Below are maximum gap near the Fermi level and defect formation energy of 8 point defects in crystals that contain bismuth. None of the values is measured. They were computed in Quantum ESPRESSO 7.5 with rev-vdW-DF2.

```
crystal,crystal structure,defect,max. gap near the Fermi level (eV),defect formation energy (eV)
SnBiSbTe4,R3m,"Te vacancy (next to 3 Sb and 3 Sn), cell of 27 atoms",0.22,1.960
GeBi2Sb2Te7,P-3m1,"Sb-on-Bi antisite, cell of 36 atoms",0.22,0.249
Bi3TeSe2,P3m1,"Se-on-Bi antisite (site 6 of 6), cell of 36 atoms",0.29,1.763
BiSb3Te3Se3,R3m,"Sb vacancy (site 3 of 3), cell of 29 atoms",0.30,2.179
GeBi3SbTe7,P3m1,"Sb-on-Bi antisite (site 3 of 3), cell of 36 atoms",0.34,0.254
GeBi4Te7,P-3m1,"Ge-on-Bi antisite (site 2 of 2), cell of 36 atoms",0.35,0.744
GeBiSb3Te7,P3m1,"Sb vacancy (site 3 of 3), cell of 35 atoms",0.40,1.576
GeBi2Te4,R-3m,"Bi vacancy, cell of 27 atoms",0.71,2.179
```

The 5 crystals that contain antimony have a mean maximum gap near the Fermi level of 0.30 eV. The others average 0.45 eV. In this set, the defect formation energy does not follow the maximum gap near the Fermi level in any clear way.

All defects are in the neutral state. Energies are given for exchange of atoms with the pure elements.